Calculated lattice parameter a, density and formation energy for crystals of space group Pm-3m that contain nitrogen

We calculated lattice parameter a, density and formation energy for 16 crystals of space group Pm-3m that contain nitrogen. The method was MACE-MPA-0 and the program was MACE. The results are collected in the table below. Keep in mind that the mean atomic mass is fixed by the formula. It is not an outcome of the calculations.

```
crystal  mean atomic mass (u)   a (Å)  density (g/cm³)  formation energy (eV/atom)
Er3InN                 126.12  4.7728             9.63                       -1.04
La3AlN                  91.54  5.0592             5.87                       -0.79
Hf3InN4                 88.29  4.5722            12.27                       -1.19
La3GaN4                 67.81  5.1589             6.56                       -0.82
TaNb3N4                 64.46  4.4540             9.69                       -0.92
PdCu3N                  62.21  3.8733             8.89                        0.11
LaY3N4                  57.71  5.0287             6.03                       -1.59
Nb4CN3                  53.21  4.4590             7.97                       -0.81
ZnNi3N                  51.09  3.7673             7.93                       -0.17
Y3GaN4                  49.06  4.8093             5.86                       -1.17
Sc3HfN4                 46.17  4.5031             6.72                       -2.00
Ti3AlN                  36.92  4.1277             4.36                       -1.03
Ga3AlN4                 36.52  4.2195             6.46                       -0.31
Sc3GaN4                 32.58  4.4689             4.85                       -1.43
TiN                     30.94  4.1261             4.39                       -0.89
Sc4CN3                  29.23  4.5780             4.05                       -1.49
```

Most crystals with a higher mean atomic mass also have a higher density. This is a tendency, not a strict rule. Not every pair fits. Compare La3AlN (mean atomic mass 91.54 u, density 5.87 g/cm³) with Nb4CN3 (mean atomic mass 53.21 u, density 7.97 g/cm³). The mean atomic mass is higher for La3AlN, and yet the density is lower. The atoms of La3AlN are heavier than those of Nb4CN3, yet La3AlN is the less dense of the two. The reason is that they take up more room, 25.90 Å³ per atom against 11.08 Å³. Density is the mean atomic mass divided by the volume per atom, so the extra room more than makes up for the heavier atoms. The 3 crystals that contain scandium have a mean density of 5.21 g/cm³. For the rest, the mean is 7.38 g/cm³.